What follows are the calculated minimum direct gap, effective hole mass and formation energy of 13 crystals that contain oxygen. The method was r2SCAN, and the program was GPAW 26.7.0.

```
crystal    structure  minimum direct gap (eV)  hole mass (mₑ)  formation energy (eV/atom)
Ba2MgB2O6       R-3m                    5.622            1.26                     -2.9909
LuAlO3      P6_3/mmc                    4.562            1.21                     -3.5172
Ta2O5           C2/c                    3.807            3.85                     -3.0809
BaZrAl2O6        R32                    3.548            1.06                     -3.1175
HfSi2GeO8        P-1                    3.476            1.59                     -2.6819
ZrTiGe2O6       P4mm                    2.855            0.69                     -2.3481
Ca2ZnO3        P-6m2                    2.292            1.97                     -2.4776
SiSn3O8         P2/m                    2.253            1.65                     -2.0216
MgSc2SnO6       Imm2                    2.186            1.31                     -2.9014
Sr2TiPbO6     P4/mmm                    1.550            0.53                     -2.5969
Cd4SiSnO8       P2/m                    1.334            5.67                     -1.6677
InCu7O4         C2/m                    0.695            1.48                     -0.4635
Zn3CdO4        I-42m                    0.693            0.39                     -1.4921
```

Sorting the crystals by effective hole mass does not sort them by minimum direct gap in any recognisable way. Among the crystals, 3 contain silicon. Their mean effective hole mass is 2.97 mₑ, compared with 1.38 mₑ for the others.